For 13 crystals that contain copper, we calculated the mean nearest-neighbour distance, transverse speed of sound, minimum optical phonon frequency and formation energy with PET-OMat-S in UPET 0.3.1, and the results are collected in the table below.

\begin{tabular}{lrrrr}
\hline
crystal & mean nearest-neighbour distance (Å) & transverse speed of sound (km/s) & min. optical phonon at Γ (cm⁻¹) & formation energy (eV/atom) \\
\hline
Al8Ni5Cu2Rh (Cmmm) & 2.52 & 3.26 & 57.61 & -0.593 \\
CoCuRu (Imm2) & 2.54 & 2.86 & 165.22 & 0.251 \\
Al10CuMo (R-3) & 2.73 & 2.83 & 54.43 & -0.081 \\
AlCoCu2 (R3m) & 2.51 & 2.65 & 91.01 & -0.020 \\
Al3CuAs2Te2 (P-4m2) & 2.53 & 2.63 & 52.02 & -0.402 \\
CoCu3 (I4/mmm) & 2.53 & 2.49 & 176.94 & 0.167 \\
MnCuAgSiTe4 (I-4) & 2.63 & 1.77 & 42.22 & -0.094 \\
K3Na3Cu6As4 (Cm) & 2.71 & 1.66 & 42.24 & -0.281 \\
LaZnCu (Imm2) & 2.79 & 1.50 & 50.61 & -0.298 \\
CrCuTe2 (P-3m1) & 2.78 & 1.48 & 57.99 & -0.086 \\
CuAg2Sn (Pmn2\_1) & 2.86 & 1.42 & 54.20 & 0.038 \\
InCuSn2 (P-3m1) & 2.78 & 1.33 & 61.54 & 0.023 \\
CuAu3 (Cu3Au type) & 2.86 & 1.19 & 75.33 & -0.033 \\
\hline
\end{tabular}

The transverse speed of sound ranges from 1.19 km/s for CuAu3 to 3.26 km/s for Al8Ni5Cu2Rh. Crystals with a larger mean nearest-neighbour distance tend to have a lower transverse speed of sound. One departure from this trend involves Al10CuMo and CoCu3: although the mean nearest-neighbour distance of Al10CuMo is larger (2.73 Å versus 2.53 Å), its transverse speed of sound, 2.83 km/s, is higher than that of CoCu3, 2.49 km/s. Of the crystals in the table, 4 contain aluminium. Their mean transverse speed of sound is 2.84 km/s, whereas that of the others is 1.74 km/s.